### Calculated density and formation energy of crystals of three elements

The following table gives density and formation energy for 9 crystals of three elements. These are calculated values, obtained with ABINIT at the PBEsol level. The mean atomic mass is derived from the formula, not from the calculations.

| crystal | structure | mean atomic mass (u) | density (g/cm³) | formation energy (eV/atom) |
|---|---|---|---|---|
| SiGe2Pb3 | P3m1 | 132.49 | 7.1 | 0.3481 |
| MoSiC2 | P6_3mc | 37.01 | 5.3 | 0.2740 |
| TaW2Mo | Heusler | 161.15 | 16.7 | -0.0793 |
| TaWMo2 | F-43m | 139.17 | 14.5 | -0.0966 |
| Ga3SbAs2 | I-4m2 | 80.13 | 5.4 | -0.2261 |
| Ge2N2O | Cmc2_1 | 37.85 | 4.5 | -0.6483 |
| HfBeSi | P6_3/mmc | 71.86 | 8.6 | -0.7003 |
| Mg3ZnS4 | P-6m2 | 33.32 | 2.7 | -1.2093 |
| NaNbO3 | Amm2 | 32.78 | 4.4 | -2.5490 |

- At the top of the range for density is TaW2Mo, with 16.7 g/cm³. At the bottom is Mg3ZnS4, with 2.7 g/cm³.
- Crystals whose density is higher mostly show a higher mean atomic mass as well.
- Compare MoSiC2 with Ge2N2O: density 5.3 g/cm³ against 4.5 g/cm³, mean atomic mass 37.01 u against 37.85 u. Here the higher density comes with a lower mean atomic mass, contrary to the tendency.
- For Ge2N2O, the volume per atom is 13.9 Å³, against 11.5 Å³ for MoSiC2. That is why Ge2N2O is the less dense crystal, even though its atoms are heavier.
- Averaged over the 3 crystals that contain molybdenum, the density is 12.2 g/cm³. For the others the mean is 5.5 g/cm³.